Crystals of three elements: mean nearest-neighbour distance, density of states near the Fermi level and density

Here we list 7 crystals of three elements together with their mean nearest-neighbour distance, density of states near the Fermi level and density. The values are results of PW91 calculations that we run in VASP. We take the mean atomic mass from the formula, not from the calculations.

| crystal | structure | mean nearest-neighbour distance (Å) | DOS within 0.2 eV of the Fermi level (states/eV per atom) | density (g/cm³) | mean atomic mass (u) |
|---|---|---|---|---|---|
| Al2CuRu3 | P-3m1 | 2.5750 | 1.13 | 8.68 | 70.12 |
| ZrRuSi2 | Pmc2_1 | 2.5142 | 0.47 | 6.41 | 62.12 |
| CoPdGe2 | Pmn2_1 | 2.4166 | 0.41 | 8.59 | 77.65 |
| ZrHf3N4 | Pm-3m | 2.2768 | 0.33 | 12.01 | 85.34 |
| Mn3InC | Pm-3m | 2.1172 | 0.98 | 8.10 | 58.33 |
| Mn3GaC | Pm-3m | 2.0616 | 0.79 | 7.42 | 49.31 |
| Mn3AlC | Pm-3m | 2.0567 | 0.78 | 6.17 | 40.76 |

Crystals with a higher mean atomic mass mostly have a larger mean nearest-neighbour distance as well. One departure is seen for ZrHf3N4, whose mean atomic mass of 85.34 u is higher than the 70.12 u of Al2CuRu3, while its mean nearest-neighbour distance of 2.2768 Å is smaller than the 2.5750 Å of Al2CuRu3. Al2CuRu3 shows the largest mean nearest-neighbour distance in the table, at 2.5750 Å, while Mn3AlC has the smallest, at 2.0567 Å.

PW91 typically overestimates volumes slightly, so the densities it gives are slightly too low.